# Computed values of densities of states near the Fermi level for crystals of four elements

We start with 12 crystals of four elements. Their densities of states near the Fermi level were calculated with revTPSS in VASP, and the table shows the results. The structures themselves come from an earlier relaxation with PBEsol, not from the method used for the properties. Do not mistake the mean atomic mass for a computed property, because it comes straight from the formula of each crystal.

| crystal | structure | DOS within 0.2 eV of the Fermi level (states/eV per atom) | mean atomic mass (u) |
|---|---|---|---|
| Ti3Co3SiGe2 | P-6 | 0.751 | 54.9 |
| LaTi2BiO6 | R32 | 0.395 | 54.0 |
| KInCu2O4 | Amm2 | 0.339 | 43.1 |
| SnPbPCl | R3m | 0.079 | 98.1 |
| MgSiAsP | R3m | 0.338 | 39.6 |
| Pt3IrSi2Ge2 | Pm | 0.244 | 122.4 |
| GaInSbP | R3m | 0.131 | 84.3 |
| ZrNbCN | R3m | 0.322 | 52.5 |
| LaRu2BiO6 | R32 | 0.474 | 64.6 |
| TaPb2BiO6 | P4/mmm | 0.190 | 90.0 |
| GaInSbAs | R3m | 0.096 | 95.3 |
| ZrHf3C2N2 | Pm | 0.243 | 84.8 |

The density of states near the Fermi level ranges from 0.079 states/eV per atom for SnPbPCl up to 0.751 states/eV per atom for Ti3Co3SiGe2. As a rule, though not without exceptions, the crystals whose density of states near the Fermi level is higher have a lower mean atomic mass. One exception is worth pointing out: Ti3Co3SiGe2 has a higher density of states near the Fermi level than MgSiAsP (0.751 states/eV per atom against 0.338 states/eV per atom), but its mean atomic mass is higher, 54.9 u compared with 39.6 u. The 3 crystals that contain silicon have a mean density of states near the Fermi level of 0.444 states/eV per atom, while the rest average 0.252 states/eV per atom. Pt3IrSi2Ge2 and ZrHf3C2N2 have nearly the same density of states near the Fermi level, 0.244 states/eV per atom and 0.243 states/eV per atom, but clearly different values of mean atomic mass: 122.4 u and 84.8 u.

Calculations of this kind do not tell us whether all of these crystals can actually be made, and some of them exist only on paper.